### Calculated band gap and surface energy for films with (11-20) faces that contain aluminium

Entries: 7 films with (11-20) faces that contain aluminium. Columns: band gap and surface energy, as calculated with r2SCAN+D3(BJ)-ATM in the unnamed code.

```
crystal           crystal structure    film  band gap (eV)  surface energy (J/m²)
ThLuAl6(11-20)                P-6m2   6.3 Å            0.0                   1.60
HfAl(11-20)                 WC type  10.7 Å            0.0                   1.63
Sc3AlN4(11-20)                 R-3m   7.7 Å            0.6                   3.17
AlInSbAs(11-20)                P3m1  19.7 Å            0.9                   0.63
AlGaInP3(11-20)                P3m1   5.9 Å            0.9                   1.00
ZnAlPS(11-20)                   R3m   5.7 Å            1.5                   0.96
Al3InBAs5(11-20)                R3m   3.9 Å            1.8                   0.57
```

As a rule, though not without exceptions, a crystal with a higher surface energy has a smaller band gap. The comparison between Sc3AlN4(11-20) and ThLuAl6(11-20) breaks the pattern. The surface energy is 3.17 J/m² for Sc3AlN4(11-20) and 1.60 J/m² for ThLuAl6(11-20), but the band gap of Sc3AlN4(11-20), 0.6 eV, is larger than the 0.0 eV found for ThLuAl6(11-20).